Below are 7 films that contain oxygen with their ionisation energy and electron affinity. All values were calculated with HSE06 in VASP. I should mention that the crystal structures were relaxed beforehand with PBEsol, not with the method used here.

```json
[
  {"crystal": "SnSiO4(010)", "crystal structure": "P2_1/c", "film": "4.6 Å", "ionisation energy (eV)": 9.2, "electron affinity (eV)": 5.446},
  {"crystal": "LiNbO3(11-20)", "crystal structure": "R3c", "film": "7.7 Å", "ionisation energy (eV)": 8.2, "electron affinity (eV)": 4.213},
  {"crystal": "CO2(001)", "crystal structure": "P4_12_12", "film": "4.2 Å", "ionisation energy (eV)": 10.6, "electron affinity (eV)": 3.160},
  {"crystal": "ZrTiO4(100)", "crystal structure": "I-4m2", "film": "7.8 Å", "ionisation energy (eV)": 7.8, "electron affinity (eV)": 3.156},
  {"crystal": "SrO(110)", "crystal structure": "rock salt", "film": "5.4 Å", "ionisation energy (eV)": 3.6, "electron affinity (eV)": 1.565},
  {"crystal": "SrCeO3(11-20)", "crystal structure": "P3m1", "film": "5.7 Å", "ionisation energy (eV)": 5.1, "electron affinity (eV)": 1.413},
  {"crystal": "MgO(001)", "crystal structure": "rock salt", "film": "12.6 Å", "ionisation energy (eV)": 6.4, "electron affinity (eV)": 1.373}
]
```

Of all the crystals here, SnSiO4(010) has the largest electron affinity (5.446 eV) and MgO(001) the smallest (1.373 eV). The table suggests that the electron affinity tends to be larger in crystals whose ionisation energy is higher, at least as a rule. Take MgO(001) and SrO(110), which do not fit: the ionisation energy of MgO(001) is higher (6.4 eV, against 3.6 eV for SrO(110)), whilst its electron affinity is smaller (1.373 eV, against 1.565 eV).